The table below lists the elastic constant C33 and elastic constant C13 of 12 crystals that contain oxygen, all calculated with SevenNet-l3i5 in SevenNet.

| crystal | structure | C33 (GPa) | C13 (GPa) |
|---|---|---|---|
| CaSc2ZrO6 | R3 | 197.8 | 91.1 |
| LaZnSbO | P4/nmm | 62.2 | 42.6 |
| ZrSnPb2O6 | R3m | 176.7 | 67.7 |
| RbLaHf2O6 | P4/mmm | 344.8 | 95.9 |
| InAgO | P4/mmm | 117.1 | 44.9 |
| Y2CdSiO6 | R-3 | 202.4 | 54.7 |
| ZrSn2PbO6 | P4/mmm | 236.9 | 84.5 |
| SnPbBi2O6 | R-3 | 97.3 | 27.5 |
| Na2LiAsO4 | P-6m2 | 84.7 | 24.5 |
| TiAl2GaO6 | R3 | 337.2 | 133.7 |
| BaTiAl2O6 | P4/mmm | 349.4 | 102.6 |
| CuO | P4_2/mmc | 318.2 | 118.7 |

Crystals with a higher elastic constant C33 tend to have a higher elastic constant C13 as well, although the trend is not without exceptions. The trend does not hold for RbLaHf2O6 and CuO. With 344.8 GPa, RbLaHf2O6 has the higher elastic constant C33 (against 318.2 GPa for CuO), but its elastic constant C13 is lower: 95.9 GPa against 118.7 GPa.

Another case of this kind is BaTiAl2O6 compared with TiAl2GaO6. Although the elastic constant C33 of BaTiAl2O6 (349.4 GPa) is higher than that of TiAl2GaO6 (337.2 GPa), the elastic constant C13 of BaTiAl2O6 (102.6 GPa) is lower than that of TiAl2GaO6 (133.7 GPa). The elastic constant C33 ranges from 62.2 GPa for LaZnSbO to 349.4 GPa for BaTiAl2O6.